The table lists the band gap and formation energy of 7 crystals that contain selenium. All values were calculated with r2SCAN in VASP.

| crystal | structure | band gap (eV) | formation energy (eV/atom) |
|---|---|---|---|
| HgPtTeSe | P4/mmm | 0.0 | -0.03 |
| AgSbSe | Pnma | 0.2 | -0.13 |
| CdSnTeSe | P4/mmm | 0.0 | -0.41 |
| TaNb3Se8 | P2/m | 0.0 | -0.79 |
| MgHgSe2 | R3m | 0.6 | -0.84 |
| Cs4Te5Se | Cm | 0.7 | -0.91 |
| NaLi7Se4 | P-43m | 3.5 | -1.41 |

As a rule, the formation energy is lower in the crystals whose band gap is larger. The rule is not strict. The trend fails for AgSbSe and TaNb3Se8. Their band gap values are 0.2 eV and 0.0 eV. Their formation energy values are -0.13 eV/atom and -0.79 eV/atom. The formation energy of AgSbSe is higher, although its band gap is larger.